For 12 crystals that contain tungsten we calculated the mean nearest-neighbour distance, density and formation energy with r2SCAN+D3(BJ) in VASP 6.6.1, and the results are in the table below. The mean atomic mass in the table comes straight from the formula, not from the calculations.

```
crystal            mean atomic mass (u)  mean nearest-neighbour distance (Å)  density (g/cm³)  formation energy (eV/atom)
WSe3 (P-42_1m)                    105.2                                2.293              4.9                       -0.01
ReWMo2S8 (Cm)                      68.2                                2.391              6.3                       -0.88
NbW3S8 (Cm)                        75.1                                2.410              6.9                       -1.05
WMo3Se6S2 (Cm)                     84.1                                2.465              7.0                       -0.80
TaW3S8 (P-6m2)                     82.4                                2.420              7.5                       -1.04
W2Mo2TeSe4S3 (Pm)                  91.6                                2.468              7.6                       -0.73
WMo2Se6 (Cm)                       94.4                                2.526              7.6                       -0.71
W3MoTe2SeS5 (Pm)                   95.2                                2.461              7.8                       -0.71
TaNbW2Se8 (P-6m2)                 106.1                                2.561              8.3                       -0.77
W2Te3S (Pm)                       130.4                                2.608              8.8                       -0.26
TaWSe4 (P-3m1)                    113.4                                2.561              8.8                       -0.75
W2Se3S (R3m)                      106.1                                2.475              8.8                       -0.70
```

On the whole, the density and the mean nearest-neighbour distance go up together: a higher density tends to come with a larger mean nearest-neighbour distance. W2Se3S and TaNbW2Se8 go the other way. Although the density of W2Se3S (8.8 g/cm³) is higher than that of TaNbW2Se8 (8.3 g/cm³), the mean nearest-neighbour distance of W2Se3S (2.475 Å) is smaller than that of TaNbW2Se8 (2.561 Å). W2Te3S comes out with the largest mean nearest-neighbour distance, at 2.608 Å, while WSe3 has the smallest mean nearest-neighbour distance, at 2.293 Å.